Point defects in crystals that contain indium: calculated distance to the site's neighbours, change in volume per atom and maximum gap near the Fermi level

The values in the table below are the distance to the site's neighbours, change in volume per atom and maximum gap near the Fermi level of 11 point defects in crystals that contain indium, calculated with PBEsol using VASP.

```
crystal	crystal structure	defect	mean distance to neighbours (Å)	change in volume (%)	max. gap near the Fermi level (eV)
MgIn2S4	I4_1/amd	Sn-doped, cell of 28 atoms	2.67	0.569	0.915
AlInAsP	P3m1	25% Se, +1% biaxial strain in the (0001) plane	2.63	0.414	0.924
AlInP2	R3m	Si-doped, cell of 28 atoms	2.31	-0.719	1.106
In2O3	R-3c	Pb-doped, cell of 30 atoms	2.29	1.859	0.518
GaInO3	R-3	12.5% Pb	2.24	3.306	1.075
GaIn3N4	P-42m	8.33% Pb, +0.75% biaxial strain in the (001) plane	2.22	1.064	0.396
ScAlIn2O6	R3	12.5% Zn	2.17	-0.811	2.612
VInC2	Cm	11.1% Hf, +1.5% biaxial strain in the (11-20) plane	2.15	-0.464	0.656
Cs2LiInCl6	Fm-3m	8.33% O	2.04	-1.833	2.461
AlGa2In3N6	P3m1	11.1% Zn	2.01	-1.822	0.378
Ga2InN3	Cmc2_1	Al-doped, cell of 24 atoms	1.93	-3.055	1.163
```

The distance to the site's neighbours and the change in volume per atom broadly go together here, so that a larger distance to the site's neighbours usually comes with a larger change in volume per atom. Sn-doped MgIn2S4 and GaInO3 with 12.5% Pb go against the trend. With a distance to the site's neighbours of 2.67 Å, Sn-doped MgIn2S4 lies above GaInO3 with 12.5% Pb at 2.24 Å, while its change in volume per atom is smaller, at 0.569 % against 3.306 %.

Although the distance to the site's neighbours of Si-doped AlInP2 (2.31 Å) is close to that of Pb-doped In2O3 (2.29 Å), the two crystals are quite far apart in change in volume per atom, with -0.719 % against 1.859 %. The mean distance to the site's neighbours is 2.05 Å for the 3 crystals that contain nitrogen and 2.31 Å for all the others.